Volume per atom, lattice parameter b and lattice parameter c calculated for crystals of space group Ibam that contain gallium

VASP calculations at the PBE level were carried out for 8 crystals of space group Ibam that contain gallium, and the resulting volume per atom, lattice parameter b and lattice parameter c are tabulated below.

```
crystal       volume per atom (Å³)   b (Å)  c (Å)
V6Ga2Si3                      13.6  16.250  4.875
Nb4Cr2Ga5                     15.7  16.943  5.068
Er2V2Cr2Ga5                   16.5  17.281  5.147
Er2Ga5Ni3                     16.4  12.305  5.476
Dy2Ga2Fe3Ge3                  16.4  12.224  5.518
La2CrGa5Co2                   18.6  12.778  5.719
K2NaGaP2                      26.1  14.629  6.435
K2NaGaAs2                     28.4  15.051  6.651
```

Of all entries, the lattice parameter c is largest for K2NaGaAs2 (6.651 Å) and smallest for V6Ga2Si3 (4.875 Å). Crystals with a larger volume per atom tend to have a larger lattice parameter c as well. An exception is formed by Er2V2Cr2Ga5 and Dy2Ga2Fe3Ge3: the volume per atom of Er2V2Cr2Ga5 (16.5 Å³) is larger than that of Dy2Ga2Fe3Ge3 (16.4 Å³), yet its lattice parameter c (5.147 Å) is smaller than that of Dy2Ga2Fe3Ge3 (5.518 Å).